### Notes on films that contain caesium: surface energy and work function

The following 10 films that contain caesium were calculated with PBEsol. The program was Quantum ESPRESSO 7.5. The table shows their surface energy and work function.

```
crystal          crystal structure    film  surface energy (J/m²)  work function (eV)
CsRb3(110)                   Fm-3m   4.0 Å                   0.09                2.22
CsRbPt3S4(110)                Fmm2  11.0 Å                   0.89                4.08
CsC8(10-10)                 P6/mmm   4.3 Å                   2.13                4.20
CsCrCl3(010)                  C2/m  10.7 Å                   0.16                3.62
Cs2Rb(010)                    Fmmm  11.3 Å                   0.08                2.11
CsLaCdN2(100)               Cmc2_1   5.6 Å                   0.78                2.20
CsZr2As2(100)               I4/mmm   6.8 Å                   0.97                3.40
CsSi(001)                     Cmcm  11.7 Å                   0.33                1.69
CsK3(110)                   P4/mmm  11.3 Å                   0.10                2.29
Cs2NbCuSe4(100)               Fddd   7.2 Å                   0.86                3.75
```

The work function spans a range from 1.69 eV for CsSi(001) to 4.20 eV for CsC8(10-10). On the whole, the surface energy is higher where the work function is larger. This is a tendency, not a law. Compare CsRb3(110) and CsSi(001). The work function of CsRb3(110) is larger, at 2.22 eV against 1.69 eV. Yet its surface energy is lower: 0.09 J/m² against 0.33 J/m².